### Aluminium vacancies in crystals that contain phosphorus: defect formation energy and maximum shift of a host atom

The defect formation energy and maximum shift of a host atom of 9 aluminium vacancies in crystals that contain phosphorus were calculated with r2SCAN in VASP and are listed below.

| crystal | crystal structure | defect | defect formation energy (eV) | max. shift of a host atom (Å) |
|---|---|---|---|---|
| Al3In2P5 | R3m | Al vacancy (site 2 of 3), cell of 29 atoms | 5.310 | 0.16 |
| AlInAsP | Cm | Al vacancy (next to 1 As and 3 P), cell of 35 atoms | 4.951 | 0.24 |
| ScAl2P3 | P-6m2 | Al vacancy, cell of 23 atoms | 3.483 | 0.19 |
| Al4PN3 | P3m1 | Al vacancy (site 3 of 4), cell of 31 atoms | 5.449 | 0.33 |
| Al4SbP3 | Cm | Al vacancy (site 4 of 4), cell of 31 atoms | 4.877 | 0.17 |
| Al3As2P | Imm2 | Al vacancy (next to 3 As and 1 P), cell of 29 atoms | 4.808 | 0.17 |
| Al3SbAsP | P3m1 | Al vacancy (next to 3 P and 1 Sb), cell of 23 atoms | 3.877 | 0.40 |
| Al6Sb3AsP2 | Pmm2 | Al vacancy (site 1 of 6), cell of 23 atoms | 4.674 | 0.13 |
| Al2InBP4 | P3m1 | Al vacancy (site 2 of 2), cell of 31 atoms | 4.246 | 0.23 |

In this table, maximum shift of a host atom and defect formation energy show no clear relation. Range of the maximum shift of a host atom: from 0.13 Å for the Al vacancy in Al6Sb3AsP2 to 0.40 Å for the Al vacancy in Al3SbAsP.

The defects are neutral, and their energies are for atoms exchanged with the pure elements.